Calculations with PBE+D3(BJ) in VASP provided the mean nearest-neighbour distance and ionisation energy of 12 sheets that contain hafnium, which are presented in the following table.

```json
[
  {"crystal": "HfO2", "form": "single layer", "mean nearest-neighbour distance (Å)": 2.1008, "ionisation energy (eV)": 7.90},
  {"crystal": "ZrHf3N4Cl4", "form": "single layer", "mean nearest-neighbour distance (Å)": 2.3189, "ionisation energy (eV)": 6.66},
  {"crystal": "ZrHfN2Cl2", "form": "3 layers", "mean nearest-neighbour distance (Å)": 2.3255, "ionisation energy (eV)": 6.55},
  {"crystal": "HfPtS4", "form": "3 layers", "mean nearest-neighbour distance (Å)": 2.4314, "ionisation energy (eV)": 5.99},
  {"crystal": "HfS2", "form": "parallel, S over S", "mean nearest-neighbour distance (Å)": 2.5386, "ionisation energy (eV)": 6.32},
  {"crystal": "HfSnS4", "form": "3 layers", "mean nearest-neighbour distance (Å)": 2.5484, "ionisation energy (eV)": 6.51},
  {"crystal": "Hf3TiSe7S", "form": "2 layers", "mean nearest-neighbour distance (Å)": 2.5515, "ionisation energy (eV)": 5.53},
  {"crystal": "LiHf2CuSe5", "form": "2 layers", "mean nearest-neighbour distance (Å)": 2.5572, "ionisation energy (eV)": 4.58},
  {"crystal": "ZrHf2Se2S4", "form": "single layer", "mean nearest-neighbour distance (Å)": 2.5685, "ionisation energy (eV)": 5.92},
  {"crystal": "ZrHf3Se7S", "form": "single layer", "mean nearest-neighbour distance (Å)": 2.6300, "ionisation energy (eV)": 5.57},
  {"crystal": "ZrHf3Se8", "form": "single layer", "mean nearest-neighbour distance (Å)": 2.6724, "ionisation energy (eV)": 5.47},
  {"crystal": "HfSn2Se6", "form": "2 layers", "mean nearest-neighbour distance (Å)": 2.7010, "ionisation energy (eV)": 5.79}
]
```

The mean nearest-neighbour distance ranges from 2.1008 Å for HfO2 to 2.7010 Å for HfSn2Se6. Crystals with a larger mean nearest-neighbour distance tend to have a lower ionisation energy, although the trend is not without exceptions. One departure from the trend concerns HfSn2Se6 and LiHf2CuSe5. With 2.7010 Å against 2.5572 Å, HfSn2Se6 has the larger mean nearest-neighbour distance, but its ionisation energy (5.79 eV) is higher than that of LiHf2CuSe5 (4.58 eV).